Table of crystals that contain molybdenum with their maximum zone-centre phonon frequency without LO shift and minimum optical phonon frequency

The table lists the maximum zone-centre phonon frequency without LO shift and minimum optical phonon frequency of 9 crystals that contain molybdenum, calculated with PET-OMat-S in UPET.

| crystal | structure | max. phonon at Γ, no LO shift (cm⁻¹) | min. optical phonon at Γ (cm⁻¹) |
|---|---|---|---|
| Sc2MoN2O2 | P-6m2 | 642 | -142 |
| W3MoSi6Ge2 | C2/m | 407 | 99 |
| Co2NiMo2Si4 | P3m1 | 349 | 63 |
| KEuHfMoO6 | F-43m | 728 | -128 |
| MoGe | P2_13 | 297 | 112 |
| V2MoN3 | Immm | 560 | -257 |
| W3Mo5N8 | Pmm2 | 607 | 84 |
| Hf3MoN2 | Amm2 | 595 | -40 |
| WMoO6 | P6/mmm | 978 | -295 |

The minimum optical phonon frequency ranges from -295 cm⁻¹ for WMoO6 to 112 cm⁻¹ for MoGe. In most cases, a crystal with a higher maximum zone-centre phonon frequency without LO shift shows a lower minimum optical phonon frequency.

Compare KEuHfMoO6 with V2MoN3: the maximum zone-centre phonon frequency without LO shift is 728 cm⁻¹ for KEuHfMoO6 and 560 cm⁻¹ for V2MoN3, while the minimum optical phonon frequency is -128 cm⁻¹ and -257 cm⁻¹. So the crystal with the higher maximum zone-centre phonon frequency without LO shift here has the higher minimum optical phonon frequency. On average, the minimum optical phonon frequency is -188 cm⁻¹ for the 3 crystals that contain oxygen and 10 cm⁻¹ for the rest. A negative value among the phonon frequencies signals an imaginary frequency. It follows that this form of the structure is not stable.